# Computed density, density of states near the Fermi level, formation energy and lattice parameter a for a set of crystals of space group P3m1 that contain carbon

Listed below are 8 crystals of space group P3m1 that contain carbon with their density, density of states near the Fermi level, formation energy and lattice parameter a. All values were computed with r2SCAN using the unnamed code.

| crystal | density (g/cm³) | DOS within 0.2 eV of the Fermi level (states/eV per atom) | formation energy (eV/atom) | a (Å) |
|---|---|---|---|---|
| Ge3C | 5.58 | 0.14 | 0.57 | 3.6041 |
| TiTaSi2C4 | 5.75 | 0.28 | −0.20 | 3.2149 |
| TaWSi2C4 | 8.17 | 0.36 | 0.05 | 3.1670 |
| HfMoCN | 11.18 | 0.36 | −0.70 | 2.9911 |
| Zr2TaSiC4 | 6.38 | 0.38 | −0.19 | 3.4060 |
| MoGeC2 | 6.45 | 0.42 | 0.46 | 3.2058 |
| TaAlCN | 7.77 | 0.44 | −0.64 | 3.2334 |
| Hf3Nb3C4 | 10.03 | 0.60 | −0.65 | 3.2277 |

The lattice parameter a ranges from 2.9911 Å for HfMoCN to 3.6041 Å for Ge3C. Crystals with a larger lattice parameter a tend to have a lower density.

The trend does not hold for TaAlCN against TiTaSi2C4. Although TaAlCN has a larger lattice parameter a, 3.2334 Å compared with 3.2149 Å, its density of 7.77 g/cm³ is higher than the 5.75 g/cm³ of TiTaSi2C4. With almost equal lattice parameters a, 3.2334 Å for TaAlCN and 3.2277 Å for Hf3Nb3C4, the two crystals still differ markedly in density: 7.77 g/cm³ against 10.03 g/cm³.